Below are 14 films that contain lead with their work function, density of states near the Fermi level and mean nearest-neighbour distance. Every value comes from a PBEsol calculation in VASP.

| crystal | crystal structure | film | work function (eV) | DOS within 0.2 eV of the Fermi level (states/eV per atom) | mean nearest-neighbour distance (Å) |
|---|---|---|---|---|---|
| Ti3Pb(0001) | P6_3/mmc | 9.5 Å | 4.31 | 1.540 | 2.783 |
| RhPb(10-10) | P6/mmm | 13.1 Å | 4.06 | 0.644 | 2.721 |
| PbBi(110) | – | 12 Å, Pb at the surface | 3.88 | 0.609 | 3.374 |
| RhPb2(101) | I4/mcm | 8.8 Å | 4.09 | 0.570 | 2.763 |
| GeSn2Pb(11-20) | P3m1 | 6.7 Å | 4.57 | 0.550 | 2.752 |
| Hf3Pd3Si2Pb(001) | – | 11 Å, Pb at the surface | 4.04 | 0.537 | 2.564 |
| Mg5Pb(10-10) | P-62m | 19.3 Å | 3.49 | 0.510 | 3.140 |
| Mg2Pb(10-10) | CdI2 type | 8.8 Å | 3.77 | 0.502 | 3.074 |
| PdPb2(101) | I4/mcm | 11.1 Å | 4.07 | 0.476 | 2.840 |
| Sr5Si5Ge3Pb2(11-20) | – | 11 Å, Pb at the surface | 3.31 | 0.432 | 2.719 |
| MgPb(001) | Pmma | 10.7 Å | 3.80 | 0.418 | 3.149 |
| SiGePbC(11-20) | P3m1 | 5.7 Å | 4.84 | 0.391 | 2.070 |
| In2PbTe3(110) | – | 13 Å, Pb at the surface | 4.05 | 0.339 | 3.019 |
| ZnPbPN(11-20) | P3m1 | 7.5 Å | 5.03 | 0.170 | 2.108 |

The highest density of states near the Fermi level belongs to Ti3Pb(0001) (1.540 states/eV per atom), the lowest density of states near the Fermi level to ZnPbPN(11-20) (0.170 states/eV per atom). Knowing the mean nearest-neighbour distance of a crystal here says little about its density of states near the Fermi level. With almost equal mean nearest-neighbour distances (2.783 Å and 2.752 Å), Ti3Pb(0001) and GeSn2Pb(11-20) still differ clearly in density of states near the Fermi level, at 1.540 states/eV per atom and 0.550 states/eV per atom.